For 9 crystals that contain palladium, the table reports the net spin moment per atom and formation energy as calculated with PBEsol in the unnamed code.

| crystal | structure | net moment per atom (μB) | formation energy (eV/atom) |
|---|---|---|---|
| Fe6PdPt | P4/mmm | 2.05 | 0.03 |
| Co5Pd | P-3m1 | 1.40 | 0.06 |
| MnCuPd2 | Heusler | 1.12 | −0.16 |
| CoNiPdPt | Pm | 0.83 | −0.02 |
| Co2Ni2Pd3Pt | Amm2 | 0.83 | 0.02 |
| Ni3Pd | Cmmm | 0.58 | 0.06 |
| Ni8Pd3Pt | C2/m | 0.55 | 0.02 |
| HfFePd6 | P4/mmm | 0.54 | −0.48 |
| Co3Pd3Mo2 | Pmmm | 0.13 | 0.11 |

Fe6PdPt shows the largest net spin moment per atom in the table, at 2.05 μB, while Co3Pd3Mo2 shows the smallest net spin moment per atom, at 0.13 μB. In these crystals, the net spin moment per atom does not follow the formation energy in any clear way.